Results for crystals of four elements: volume per atom, formation energy and band gap

Scope: 8 crystals of four elements. Quantities: volume per atom, formation energy and band gap. Method: optB88-vdW, run in SIESTA 5.4.2.

```
crystal,volume per atom (Å³),formation energy (eV/atom),band gap (eV)
Ni3Pt2RuSi6 (P4mm),13.415,-0.39,0.0
Pd4Bi4Te3Se (R3),25.962,-0.28,0.0
TiSnAs2S2 (Imm2),21.192,-0.57,0.0
Ti2PbCN2 (P3m1),12.697,-0.85,0.0
Bi2TeSeS (Pm),30.483,-0.40,0.4
SiSnPb2Cl12 (C2),29.626,-1.28,1.8
Ba2NbBiO6 (I4/m),16.155,-2.85,2.3
LiLuH2F2 (R3m),12.077,-2.15,3.8
```

As a rule, the formation energy is lower for the crystals whose band gap is larger. Compare Bi2TeSeS and Ti2PbCN2. The band gap is 0.4 eV for Bi2TeSeS and 0.0 eV for Ti2PbCN2, and the formation energy is -0.40 eV/atom for Bi2TeSeS and -0.85 eV/atom for Ti2PbCN2. The crystal with the larger band gap thus has the higher formation energy, against the tendency.